The table below gives the band gap, volume per atom and density of 9 crystals that contain sodium. All values come from WC calculations carried out in SIESTA.

\begin{tabular}{lrrr}
\hline
crystal & band gap (eV) & volume per atom (Å³) & density (g/cm³) \\
\hline
Na2PO8F (P3) & 0.000 & 18.028 & 1.72 \\
NaSc2AuO4 (C2/m) & 2.400 & 13.850 & 5.60 \\
NaNbS2 (P6\_3/mmc) & 0.597 & 17.725 & 4.22 \\
Na6TeC (Pmmm) & 0.000 & 31.872 & 1.81 \\
Na2HgSI (P4/mmm) & 0.000 & 29.773 & 4.52 \\
Na2SO4 (Fddd) & 5.029 & 12.760 & 2.64 \\
NaLiAu2Se2 (P4mm) & 0.000 & 20.156 & 7.99 \\
NaNbSe2 (P6\_3/mmc) & 0.523 & 20.381 & 5.58 \\
NaZr2BiO6 (P4/mmm) & 1.792 & 13.859 & 6.12 \\
\hline
\end{tabular}

For the volume per atom, Na6TeC marks the upper end of the table at 31.872 Å³, and Na2SO4 marks the lower end at 12.760 Å³. As a rule, though not without exception, the crystals with the larger band gap show the smaller volume per atom. Compare NaNbSe2 with Na2PO8F. The band gap of NaNbSe2 is larger (0.523 eV against 0.000 eV), while its volume per atom is larger (20.381 Å³ against 18.028 Å³). The mean volume per atom is 14.624 Å³ among the 4 crystals that contain oxygen and 23.981 Å³ among the others.